Listed below are 13 films with (11-20) faces, each with its band gap, ionisation energy and electron affinity as calculated with SCAN in VASP 6.6.1. The structures used here had been relaxed beforehand with PBE.

```
crystal,crystal structure,film,band gap (eV),ionisation energy (eV),electron affinity (eV)
AlInBiSb(11-20),R3m,6.9 Å,0.2,4.725,4.57
Cd5Te4S(11-20),R3m,9.2 Å,1.6,5.654,4.04
Al2In3As4P(11-20),R3m,8.4 Å,1.4,5.357,3.93
GaInAsP(11-20),R3m,8.3 Å,1.4,5.296,3.93
Al2PN(11-20),P3m1,5.2 Å,1.8,5.608,3.81
Ga2In3Sb2As3(11-20),R3m,4.4 Å,1.4,5.199,3.79
GaInSb2(11-20),P3m1,4.5 Å,1.4,5.193,3.77
Ge(11-20),P6_3/mmc,"16.2 Å, H-capped",0.7,4.390,3.70
Mg4TeSe3(11-20),R3m,10.8 Å,2.7,5.945,3.26
AlN(11-20),wurtzite,6.3 Å,3.2,6.090,2.85
ScGaN2(11-20),P3m1,5.1 Å,1.8,4.603,2.85
BN(11-20),wurtzite,5.1 Å,4.5,6.857,2.37
CsNaCl2(11-20),R-3m,4.4 Å,5.3,6.226,0.92
```

A larger band gap is, for the most part, accompanied by a smaller electron affinity. For Cd5Te4S(11-20), the band gap of 1.6 eV exceeds the 0.7 eV of Ge(11-20), yet its electron affinity is larger, 4.04 eV against 3.70 eV, contrary to the trend.